We collect here the density, effective hole mass and maximum zone-centre phonon frequency without LO shift of 17 crystals that contain hafnium. Each value was computed with LDA using VASP 6.6.1.

```json
[
  {"crystal": "Li2HfMoO6 (R-3)", "density (g/cm³)": 6.181, "hole mass (mₑ)": 1.7, "max. phonon at Γ, no LO shift (cm⁻¹)": 884.16},
  {"crystal": "HfTiO4 (I-4m2)", "density (g/cm³)": 6.535, "hole mass (mₑ)": 2.4, "max. phonon at Γ, no LO shift (cm⁻¹)": 703.84},
  {"crystal": "Sr2HfTiO6 (I4/m)", "density (g/cm³)": 6.725, "hole mass (mₑ)": 1.9, "max. phonon at Γ, no LO shift (cm⁻¹)": 843.91},
  {"crystal": "ZrHf2Ge3O9 (P4/mmm)", "density (g/cm³)": 6.803, "hole mass (mₑ)": 1.6, "max. phonon at Γ, no LO shift (cm⁻¹)": 839.26},
  {"crystal": "HfSiC2 (P3m1)", "density (g/cm³)": 7.518, "hole mass (mₑ)": 0.8, "max. phonon at Γ, no LO shift (cm⁻¹)": 791.72},
  {"crystal": "CaHf2SnO6 (Amm2)", "density (g/cm³)": 7.540, "hole mass (mₑ)": 1.5, "max. phonon at Γ, no LO shift (cm⁻¹)": 821.17},
  {"crystal": "ZrHf3O8 (P2/m)", "density (g/cm³)": 8.565, "hole mass (mₑ)": 1.9, "max. phonon at Γ, no LO shift (cm⁻¹)": 810.65},
  {"crystal": "HfTi2Pb3O9 (Cm)", "density (g/cm³)": 9.167, "hole mass (mₑ)": 0.5, "max. phonon at Γ, no LO shift (cm⁻¹)": 835.24},
  {"crystal": "Hf2SnPbO6 (Amm2)", "density (g/cm³)": 9.442, "hole mass (mₑ)": 0.5, "max. phonon at Γ, no LO shift (cm⁻¹)": 774.33},
  {"crystal": "HfTiPb2O6 (P4mm)", "density (g/cm³)": 9.466, "hole mass (mₑ)": 0.5, "max. phonon at Γ, no LO shift (cm⁻¹)": 786.97},
  {"crystal": "BaHf2PbO6 (Amm2)", "density (g/cm³)": 9.567, "hole mass (mₑ)": 1.6, "max. phonon at Γ, no LO shift (cm⁻¹)": 770.29},
  {"crystal": "ZrHfNi2Sn2 (R3m)", "density (g/cm³)": 9.591, "hole mass (mₑ)": 0.6, "max. phonon at Γ, no LO shift (cm⁻¹)": 239.60},
  {"crystal": "Hf5SiN8 (I-4)", "density (g/cm³)": 9.934, "hole mass (mₑ)": 1.4, "max. phonon at Γ, no LO shift (cm⁻¹)": 818.32},
  {"crystal": "Hf2AgIrSn2 (R3m)", "density (g/cm³)": 11.931, "hole mass (mₑ)": 0.4, "max. phonon at Γ, no LO shift (cm⁻¹)": 192.50},
  {"crystal": "HfRhBi (half-Heusler)", "density (g/cm³)": 13.023, "hole mass (mₑ)": 0.3, "max. phonon at Γ, no LO shift (cm⁻¹)": 192.39},
  {"crystal": "HfPtSn (half-Heusler)", "density (g/cm³)": 13.261, "hole mass (mₑ)": 0.4, "max. phonon at Γ, no LO shift (cm⁻¹)": 176.97},
  {"crystal": "HfPtGe (half-Heusler)", "density (g/cm³)": 13.281, "hole mass (mₑ)": 0.3, "max. phonon at Γ, no LO shift (cm⁻¹)": 187.30}
]
```

At 884.16 cm⁻¹, the maximum zone-centre phonon frequency without LO shift of Li2HfMoO6 is the highest in the set. At 176.97 cm⁻¹, that of HfPtSn is the lowest. In most cases, a higher maximum zone-centre phonon frequency without LO shift goes with a lower density. HfTi2Pb3O9 runs against this tendency when compared with HfTiO4. Its maximum zone-centre phonon frequency without LO shift is higher, with 835.24 cm⁻¹ as opposed to 703.84 cm⁻¹. Its density, however, is higher, with 9.167 g/cm³ as opposed to 6.535 g/cm³. The tendency also fails for Hf5SiN8 and Hf2SnPbO6. Of the two, Hf5SiN8 has the higher maximum zone-centre phonon frequency without LO shift, at 818.32 cm⁻¹, while Hf2SnPbO6 has 774.33 cm⁻¹. The density of Hf5SiN8, at 9.934 g/cm³, is higher than that of Hf2SnPbO6, at 9.442 g/cm³. Crystals that contain oxygen number 10 in this table. Their mean maximum zone-centre phonon frequency without LO shift is 806.98 cm⁻¹, compared with 371.26 cm⁻¹ for the others.